Using Quantum ESPRESSO with PBEsol, the maximum atomic spin moment and gap between filled and empty levels were calculated for 18 carbon-doped crystals that contain nitrogen, and the table below gives the values.

```json
[
  {"crystal": "AlN", "crystal structure": "zinc blende", "defect": "C-doped, cell of 54 atoms", "max. spin moment of an atom (μB)": 0.3, "gap between filled and empty levels (eV)": 0.00},
  {"crystal": "Li2MnN2", "crystal structure": "P-3m1", "defect": "C-doped, cell of 45 atoms", "max. spin moment of an atom (μB)": 2.5, "gap between filled and empty levels (eV)": 0.00},
  {"crystal": "AlBN2", "crystal structure": "C222", "defect": "C-doped, +3% biaxial strain in the (110) plane, cell of 32 atoms", "max. spin moment of an atom (μB)": 0.2, "gap between filled and empty levels (eV)": 0.04},
  {"crystal": "ScAlN2", "crystal structure": "P3m1", "defect": "C-doped, cell of 36 atoms", "max. spin moment of an atom (μB)": 0.4, "gap between filled and empty levels (eV)": 0.85},
  {"crystal": "TiSi5N8", "crystal structure": "Pm", "defect": "C-doped, cell of 28 atoms", "max. spin moment of an atom (μB)": 0.3, "gap between filled and empty levels (eV)": 0.22},
  {"crystal": "NaNO2", "crystal structure": "Imm2", "defect": "C-doped, cell of 32 atoms", "max. spin moment of an atom (μB)": 0.1, "gap between filled and empty levels (eV)": 0.97},
  {"crystal": "GaAl3N4", "crystal structure": "P3m1", "defect": "C-doped, +3% biaxial strain in the (0001) plane, cell of 32 atoms", "max. spin moment of an atom (μB)": 0.3, "gap between filled and empty levels (eV)": 0.00},
  {"crystal": "BeSiN2", "crystal structure": "I-42d", "defect": "C-doped, cell of 32 atoms", "max. spin moment of an atom (μB)": 0.3, "gap between filled and empty levels (eV)": 0.00},
  {"crystal": "BN", "crystal structure": "–", "defect": "C-doped, sheet, cell of 32 atoms", "max. spin moment of an atom (μB)": 0.2, "gap between filled and empty levels (eV)": 0.61},
  {"crystal": "Mg2SiGeN4", "crystal structure": "P2_1", "defect": "C-doped, cell of 32 atoms", "max. spin moment of an atom (μB)": 0.4, "gap between filled and empty levels (eV)": 0.56},
  {"crystal": "Sn3N4", "crystal structure": "P6_3/m", "defect": "C-doped, cell of 28 atoms", "max. spin moment of an atom (μB)": 0.5, "gap between filled and empty levels (eV)": 0.19},
  {"crystal": "Si3N4", "crystal structure": "P6_3/m", "defect": "C-doped, cell of 42 atoms", "max. spin moment of an atom (μB)": 0.4, "gap between filled and empty levels (eV)": 0.77},
  {"crystal": "Hf3Si3N8", "crystal structure": "R3", "defect": "C-doped, cell of 28 atoms", "max. spin moment of an atom (μB)": 0.4, "gap between filled and empty levels (eV)": 0.81},
  {"crystal": "ZnSiN2", "crystal structure": "R3m", "defect": "C-doped, −1.2% biaxial strain in the (0001) plane, cell of 28 atoms", "max. spin moment of an atom (μB)": 0.2, "gap between filled and empty levels (eV)": 0.00},
  {"crystal": "Y2GaN3", "crystal structure": "P3m1", "defect": "C-doped, cell of 24 atoms", "max. spin moment of an atom (μB)": 0.4, "gap between filled and empty levels (eV)": 0.00},
  {"crystal": "Ge3N4", "crystal structure": "P31c", "defect": "C-doped, cell of 28 atoms", "max. spin moment of an atom (μB)": 0.4, "gap between filled and empty levels (eV)": 0.91},
  {"crystal": "Li3BN2", "crystal structure": "I4_1/amd", "defect": "C-doped, cell of 24 atoms", "max. spin moment of an atom (μB)": 0.2, "gap between filled and empty levels (eV)": 0.08},
  {"crystal": "Y2ScAlN4", "crystal structure": "R3m", "defect": "C-doped, cell of 32 atoms", "max. spin moment of an atom (μB)": 0.4, "gap between filled and empty levels (eV)": 0.00}
]
```

Within this set, the maximum atomic spin moment and the gap between filled and empty levels do not follow each other in any clear way.